The density and volume per atom in this table rest on calculations with SevenNet-0 in SevenNet and cover 6 crystals of space group P2_1/m.

```
crystal     density (g/cm³)  volume per atom (Å³)
CuAg2Sn                9.26                17.837
NiPdSi2                6.69                13.738
NiPtGe2               10.92                15.169
NiPd2IrGe2            11.34                14.858
LaYO3                  6.01                15.244
Pd2SiGe                8.26                15.755
```

The volume per atom ranges from 13.738 Å³ for NiPdSi2 to 17.837 Å³ for CuAg2Sn. No clear pattern connects the densities in this table with the volumes per atom. A crystal's density is the ratio of its mean atomic mass to its volume per atom. For masses in u and volumes in Å³, the factor 1.6605 converts this ratio to g/cm³.